This screening covers 6 oxygen vacancies in crystals that contain oxygen. For each crystal, the maximum shift of a host atom, defect formation energy, outward shift of the neighbours and gap between filled and empty levels were computed at the r2SCAN level using VASP 6.6.1.

```
crystal,crystal structure,defect,max. shift of a host atom (Å),defect formation energy (eV),mean outward shift of neighbours (Å),gap between filled and empty levels (eV)
AlInO3,R3c,"O vacancy, cell of 39 atoms",0.41,5.3,0.0,2.06
MgZnO2,R3m,"O vacancy (next to 3 Mg and 1 Zn), cell of 27 atoms",0.29,5.9,-0.1,2.37
Rb2Sn2O3,R-3m,"O vacancy, cell of 27 atoms",0.23,4.3,-0.2,0.66
Mg2ZnO3,P-3m1,"O vacancy (next to 3 Mg and 3 Zn), cell of 23 atoms",0.14,5.8,0.0,2.43
HfGeO4,Cmmm,"O vacancy (next to 1 Ge and 2 Hf), cell of 23 atoms",0.53,5.7,-0.1,2.26
Na3ClO,Pm-3m,"O vacancy, cell of 34 atoms",0.07,5.6,0.1,1.55
```

Crystals with a larger gap between filled and empty levels tend to have a higher defect formation energy. The trend is not strict. The O vacancy in AlInO3 and the O vacancy in Na3ClO run against this trend. The O vacancy in AlInO3 has the larger gap between filled and empty levels (2.06 eV against 1.55 eV). Yet its defect formation energy is lower, at 5.3 eV against 5.6 eV. The defect energies refer to neutral defects. Atoms are taken from or given to the pure elements.